The following table gathers 8 crystals that contain oxygen. For each of them, the volume per atom, elastic constant C33 and elastic constant C44 were obtained by calculation with MACE-MPA-0 in MACE 0.3.16.

```
crystal     structure  volume per atom (Å³)  C33 (GPa)  C44 (GPa)
GaBiO4         P3_121                16.481         52       1.94
RhBiSO2          P4mm                16.475        117       6.27
AuSbO2           R-3m                17.680        181      10.63
CdCo2O3         I-4m2                13.671        151      24.50
NbGaO4          I-4m2                12.707        194      41.50
Sr2HfTiO6        P4mm                13.376        180      76.17
Zr3HfSi4O4       I4mm                13.298        367      93.91
LiCuOs2O6         R32                10.252        187      95.46
```

A larger volume per atom mostly goes together with a lower elastic constant C44 in this table, although some crystals depart from this. Compare AuSbO2 with GaBiO4. The volume per atom is 17.680 Å³ for AuSbO2 and 16.481 Å³ for GaBiO4, so that of AuSbO2 is larger. Even so, the elastic constant C44 of AuSbO2, 10.63 GPa, is higher than that of GaBiO4, 1.94 GPa.